### Surface energy and density of states near the Fermi level of films with (10-10) faces

For 12 films with (10-10) faces, the table gives the surface energy and density of states near the Fermi level as calculated in VASP at the PBEsol level.

| crystal | crystal structure | film | surface energy (J/m²) | DOS within 0.2 eV of the Fermi level (states/eV per atom) |
|---|---|---|---|---|
| CaAs(10-10) | P-62m | 18.0 Å | 0.92 | 0.183 |
| AlAg(10-10) | R-3m | 6.7 Å | 0.97 | 0.316 |
| Zr3CN2(10-10) | P-3m1 | 11.3 Å | 2.95 | 0.329 |
| TaN(10-10) | NiAs type | 7.5 Å | 2.48 | 0.471 |
| TiReSi(10-10) | P-62m | 19.5 Å | 3.03 | 0.472 |
| TaMo3N4(10-10) | P-3m1 | 9.9 Å | 2.31 | 0.493 |
| Hf2CN(10-10) | P-3m1 | 5.5 Å | 2.72 | 0.748 |
| Ti2NbAl3(10-10) | P-3m1 | 3.9 Å | 2.06 | 1.067 |
| Os(10-10) | hcp | 7.1 Å | 3.81 | 1.192 |
| Ti2O(10-10) | CdI2 type | 7.7 Å | 2.86 | 1.409 |
| Sc(10-10) | hcp | 5.7 Å | 1.24 | 1.571 |
| Y(10-10) | hcp | 12.5 Å | 1.06 | 1.860 |

The surface energy does not follow the density of states near the Fermi level in any clear way here. The 4 crystals that contain nitrogen have a mean density of states near the Fermi level of 0.510 states/eV per atom, the others a mean of 1.009 states/eV per atom.